# Crystals of three elements: shear modulus, transverse speed of sound, maximum zone-centre phonon frequency without LO shift and minimum optical phonon frequency

We consider 12 crystals of three elements. Their shear modulus, transverse speed of sound, maximum zone-centre phonon frequency without LO shift and minimum optical phonon frequency, given in the table, are results of EAM calculations carried out in LAMMPS.

| crystal | structure | shear modulus (GPa) | transverse speed of sound (km/s) | max. phonon at Γ, no LO shift (cm⁻¹) | min. optical phonon at Γ (cm⁻¹) |
|---|---|---|---|---|---|
| Ta4Co7Ni | C2/m | 70.79 | 2.36 | 423 | 63 |
| CoNi2Pt | C2/m | 64.36 | 2.20 | 294 | 108 |
| Fe2CoNi | P3m1 | 41.83 | 2.23 | 291 | 76 |
| FeCo2Pd2 | C2/m | 50.05 | 2.24 | 256 | 104 |
| Fe2PdPt | C2/m | 53.48 | 2.00 | 250 | 95 |
| CoNiPt2 | Cmmm | 61.04 | 1.92 | 246 | 45 |
| FeCo6Pt7 | P4/mmm | 65.14 | 2.00 | 244 | 31 |
| TaW2Mo | Cmm2 | 120.54 | 2.71 | 240 | 78 |
| FePd3Pt4 | P-4m2 | 69.86 | 2.04 | 216 | 88 |
| CoCuAg2 | Pmm2 | 33.84 | 1.88 | 213 | 84 |
| CoCuAu2 | C2/m | 40.33 | 1.64 | 208 | 86 |
| AgAuPd2 | C2/m | 38.94 | 1.69 | 188 | 73 |

The highest shear modulus in the table belongs to TaW2Mo (120.54 GPa), the lowest to CoCuAg2 (33.84 GPa). A higher shear modulus is generally accompanied by a higher transverse speed of sound in this table. One exception is FeCo6Pt7. Its shear modulus of 65.14 GPa exceeds the 50.05 GPa of FeCo2Pd2, while its transverse speed of sound, at 2.00 km/s, is lower than that of FeCo2Pd2, at 2.24 km/s.